A look at Young's modulus and minimum optical phonon frequency in crystals that contain zinc

For 16 crystals that contain zinc, the Young's modulus and minimum optical phonon frequency listed here come from calculations with PET-OMat-S, carried out in UPET 0.3.1.

| crystal | structure | Young's modulus (GPa) | min. optical phonon at Γ (cm⁻¹) |
|---|---|---|---|
| LaZnFeO4 | R3m | 115 | 87 |
| NaScZn4P4 | P2/m | 108 | 77 |
| SrTiZnNi2 | Amm2 | 54 | 71 |
| CdZnS2 | P-4m2 | 65 | 69 |
| Mg2ZnCdO4 | P3m1 | 103 | 60 |
| V2Zn5Pt | C222 | 115 | 50 |
| Mg2Zn4SeS5 | P3m1 | 67 | 36 |
| Zn3Cd2Te2S3 | R3m | 52 | 28 |
| Zn2CdTeS2 | P3m1 | 54 | 23 |
| Mg5Zn3Se7S | R3m | 51 | 23 |
| Mg2Zn4Te3S3 | P3m1 | 52 | 22 |
| ZnCd7Te4S4 | R3m | 38 | 15 |
| ZnCd2TeSe2 | Immm | 59 | −35 |
| Zn2TeSe | R-3m | 77 | −51 |
| HfZnN2 | I4_1/amd | 231 | −80 |
| ZnWPb2O6 | Fm-3m | 112 | −145 |

The minimum optical phonon frequency and the Young's modulus show no clear connection in this table. Averaged over the 7 crystals that contain sulfur, the Young's modulus comes to 54 GPa. The remaining crystals average 108 GPa. ZnCd7Te4S4 has the lowest Young's modulus in the table (38 GPa), and HfZnN2 the highest (231 GPa).

Wherever the phonon frequencies in the table drop below zero, the negative value marks an imaginary frequency, so the structure in this form is not a stable one.